The density, formation energy and mean nearest-neighbour distance of crystals that contain titanium

In this example, GPAW 26.7.0 and PBE were used to calculate the density, formation energy and mean nearest-neighbour distance for 19 crystals that contain titanium, and the results are collected in the table below. The column with the mean atomic mass is worked out from the formula and is not an output of the calculations.

| crystal | structure | density (g/cm³) | formation energy (eV/atom) | mean nearest-neighbour distance (Å) | mean atomic mass (u) |
|---|---|---|---|---|---|
| Na3TiF8 | Cmcm | 2.5 | -2.8037 | 2.02 | 22.40 |
| ZrHfTi2S8 | Cmm2 | 4.0 | -1.3107 | 2.40 | 51.83 |
| Sr2TiRuS6 | I4/m | 4.2 | -1.1996 | 2.52 | 51.65 |
| TiVSi4 | P2/c | 4.3 | -0.4967 | 2.49 | 35.19 |
| Ti5Si3 | P6_3/mcm | 4.3 | -0.7696 | 2.57 | 40.45 |
| SrTiO3 | P3m1 | 4.8 | -2.7308 | 2.10 | 36.70 |
| BaCaTi2O6 | P4/mmm | 4.9 | -3.0472 | 2.14 | 36.91 |
| Ti5Co | R-3m | 5.1 | -0.0963 | 2.54 | 49.71 |
| Ti4P2IBr | P-6m2 | 5.3 | -0.7483 | 2.58 | 57.53 |
| TiNb3O8 | Cmmm | 5.4 | -2.6605 | 2.01 | 37.88 |
| Sr2TiGeO6 | Fm-3m | 5.5 | -2.6723 | 2.09 | 39.17 |
| Sr2TiSnO6 | Pmm2 | 5.5 | -2.6393 | 2.11 | 43.78 |
| TiPdSi2 | Pmn2_1 | 6.0 | -0.5061 | 2.55 | 52.61 |
| Ti2Co3Si3Ge | Amm2 | 6.0 | -0.4470 | 2.39 | 47.71 |
| HfTiMo2O8 | Pmmm | 6.4 | -2.4271 | 2.03 | 45.52 |
| ZrTiGe2 | Pmn2_1 | 6.7 | -0.6917 | 2.65 | 71.09 |
| ZrTi2Pb3O9 | Pmm2 | 7.4 | -2.3505 | 2.02 | 63.50 |
| HfTiTe4 | Pc | 7.4 | -0.5607 | 2.80 | 122.79 |
| HfTiN2 | C2/m | 9.8 | -1.6688 | 2.16 | 63.59 |

Looking down the column, HfTiTe4 has the largest mean nearest-neighbour distance in the table (2.80 Å), while TiNb3O8 has the smallest (2.01 Å). One trend stands out: when the formation energy is higher, the mean nearest-neighbour distance is in most cases larger too. Not every pair follows it. Compare Ti2Co3Si3Ge and Ti5Si3: the formation energy of Ti2Co3Si3Ge is -0.4470 eV/atom, that of Ti5Si3 is -0.7696 eV/atom, but for the mean nearest-neighbour distance we find 2.39 Å for Ti2Co3Si3Ge and 2.57 Å for Ti5Si3, so the mean nearest-neighbour distance of Ti2Co3Si3Ge is smaller.